The formation energy, volume per atom and density of crystals of three elements

For 12 crystals of three elements, the formation energy, volume per atom and density given below were calculated with PBEsol using GPAW. The mean atomic mass is not a calculated result but follows directly from the chemical formula.

| crystal | structure | mean atomic mass (u) | formation energy (eV/atom) | volume per atom (Å³) | density (g/cm³) |
|---|---|---|---|---|---|
| Cu3BiP | P-6m2 | 86.12 | 0.2720 | 19.414 | 7.4 |
| Si3GeC2 | C222 | 30.15 | 0.2186 | 13.326 | 3.8 |
| MgIn2Pb | P6_3/mmc | 115.29 | 0.0660 | 27.761 | 6.9 |
| Mg2Pb3As3 | P4mm | 111.87 | -0.0164 | 23.570 | 7.9 |
| ZrFe2Sn | Heusler | 80.41 | -0.3174 | 14.615 | 9.1 |
| Al4CuIr | Cmmm | 60.62 | -0.3250 | 16.546 | 6.1 |
| Ti2NbRu3 | Cmmm | 81.97 | -0.5559 | 14.575 | 9.3 |
| LiInS2 | I-42d | 46.47 | -0.9548 | 22.526 | 3.4 |
| Ti2N2O | I4/mmm | 27.95 | -2.0054 | 13.994 | 3.3 |
| TiBiO3 | R3m | 60.97 | -2.0603 | 12.413 | 8.2 |
| MgVF5 | C2/c | 24.32 | -3.0598 | 12.303 | 3.3 |
| ZrTiO4 | C2/m | 33.85 | -3.2873 | 12.790 | 4.4 |

Among the crystals listed, MgIn2Pb has the largest volume per atom, at 27.761 Å³, and MgVF5 the smallest volume per atom, at 12.303 Å³. Crystals with a higher mean atomic mass generally have a larger volume per atom as well. Take Ti2NbRu3 and LiInS2. The mean atomic mass of Ti2NbRu3 is higher, 81.97 u against 46.47 u, but its volume per atom, 14.575 Å³, is smaller than that of LiInS2, 22.526 Å³. Likewise, TiBiO3 and Ti2N2O do not follow the pattern. With 60.97 u, TiBiO3 has the higher mean atomic mass of the two, compared with 27.95 u for Ti2N2O, yet the volume per atom of TiBiO3 (12.413 Å³) is smaller than that of Ti2N2O (13.994 Å³).